### Results for films that contain molybdenum: surface energy and mean nearest-neighbour distance

We report the surface energy and mean nearest-neighbour distance of 7 films that contain molybdenum. All values were computed with EAM in LAMMPS.

| crystal | crystal structure | film | surface energy (J/m²) | mean nearest-neighbour distance (Å) |
|---|---|---|---|---|
| Ni3Mo(100) | Pmmn | 6.4 Å | 1.602 | 2.398 |
| WMo2(001) | Fmmm | 6.6 Å | 2.060 | 2.716 |
| WMo4(010) | Fmmm | 6.6 Å | 2.244 | 2.710 |
| TaWMo(11-20) | P3m1 | 6.8 Å | 2.292 | 2.726 |
| WMo(110) | P4/mmm | 6.7 Å | 2.364 | 2.714 |
| W5Mo(010) | Cmmm | 8.9 Å | 2.500 | 2.718 |
| TaMo4(0001) | R-3m | 13.7 Å | 2.648 | 2.699 |

In this set, the mean nearest-neighbour distance does not follow the surface energy in any clear way.